# A comparison of density, lattice parameter a and band gap across crystals of space group F-43m that contain phosphorus

For 7 crystals of space group F-43m that contain phosphorus, we collect here the density, lattice parameter a and band gap as obtained from r2SCAN calculations carried out in VASP.

| crystal | density (g/cm³) | a (Å) | band gap (eV) |
|---|---|---|---|
| In2AsP | 5.1 | 12.013 | 0.502 |
| Al2AsP | 3.1 | 11.146 | 1.763 |
| Cu6BiPS8 | 4.8 | 10.634 | 0.000 |
| Li6PIO5 | 3.1 | 8.389 | 6.197 |
| Li6PBrO5 | 2.7 | 8.258 | 6.274 |
| Li6PClO5 | 2.3 | 8.194 | 6.410 |
| KSrNbPO6 | 5.3 | 7.578 | 0.000 |

Crystals with a higher density tend to have a smaller band gap. Not every pair follows this pattern. Although In2AsP has a higher density than Cu6BiPS8, 5.1 g/cm³ versus 4.8 g/cm³, its band gap of 0.502 eV is larger than that of Cu6BiPS8, which is 0.000 eV.